Calculated Debye temperature, minimum optical phonon frequency and shear modulus for crystals of space group Cm

The following Debye temperature, minimum optical phonon frequency and shear modulus of 11 crystals of space group Cm were calculated with LAMMPS at the rigid-ion Morse level.

| crystal | elastic Debye temperature (K) | min. optical phonon at Γ (cm⁻¹) | shear modulus (GPa) |
|---|---|---|---|
| Zn5CoO6 | 382 | 97 | 37.95 |
| CaZrO3 | 404 | 52 | 36.55 |
| MnZn5O6 | 366 | 88 | 34.16 |
| MgCo3O4 | 391 | 114 | 32.59 |
| MgCo5O6 | 385 | 79 | 33.05 |
| MgZnAl4O8 | 489 | 115 | 38.18 |
| Sc2SiGeO7 | 627 | 110 | 70.52 |
| Mg4Zn3O7 | 711 | 140 | 105.77 |
| MgZn6O7 | 388 | 97 | 36.78 |
| MgZnO2 | 417 | 121 | 34.29 |
| Mg2Zn3O5 | 407 | 117 | 34.62 |

Crystals with a higher Debye temperature mostly have a higher minimum optical phonon frequency as well, though not without exception. The tendency does not hold for CaZrO3 and Zn5CoO6. With a higher Debye temperature (404 K against 382 K), CaZrO3 still has a lower minimum optical phonon frequency (52 cm⁻¹ against 97 cm⁻¹).